## Calculated effective electron mass, minimum direct gap and formation energy of crystals that contain tellurium

This table covers 13 crystals that contain tellurium. Their effective electron mass, minimum direct gap and formation energy were calculated with r2SCAN using GPAW. The column of mean atomic masses is taken from the formulas and not from the calculations.

```
crystal	structure	mean atomic mass (u)	electron mass (mₑ)	minimum direct gap (eV)	formation energy (eV/atom)
MgCdHgTe3	P3m1	120.0	0.08	0.79	-0.6091
ZnCd3Te2Se2	Amm2	102.0	0.10	0.92	-0.6407
Cd6TeSe3S2	Pm	91.9	0.10	0.80	-0.7281
Cd4Te3S	Cm	108.1	0.11	0.81	-0.5952
Cd4TeSeS2	Cm	90.0	0.12	0.88	-0.7115
Mg3Zn3Te5S	P3m1	78.3	0.17	1.89	-0.8798
Mg3Zn3TeS5	P3m1	46.4	0.23	1.00	-1.2187
Al2TeC	R3m	48.4	0.31	0.94	-0.0564
Be4TeSe3	P-43m	50.1	0.32	2.51	-0.7908
ScAlCdTe4	I-4	99.2	0.45	1.86	-0.7718
CdSnTe2	R3m	121.6	0.47	1.32	-0.2519
Zn5PbTe6	P3m1	108.3	0.68	1.39	-0.4984
Li3NbTe3Se	R3m	71.9	1.44	2.17	-0.9051
```

Of the crystals listed, Be4TeSe3 has the largest minimum direct gap, 2.51 eV, and MgCdHgTe3 the smallest, 0.79 eV. A larger minimum direct gap goes, on the whole, with a larger effective electron mass. Mg3Zn3Te5S runs against this tendency: its minimum direct gap of 1.89 eV is larger than that of CdSnTe2 (1.32 eV), yet its effective electron mass, 0.17 mₑ, is smaller than the 0.47 mₑ of CdSnTe2. Averaged over the 7 crystals that contain cadmium, the minimum direct gap is 1.05 eV, against 1.65 eV for the rest.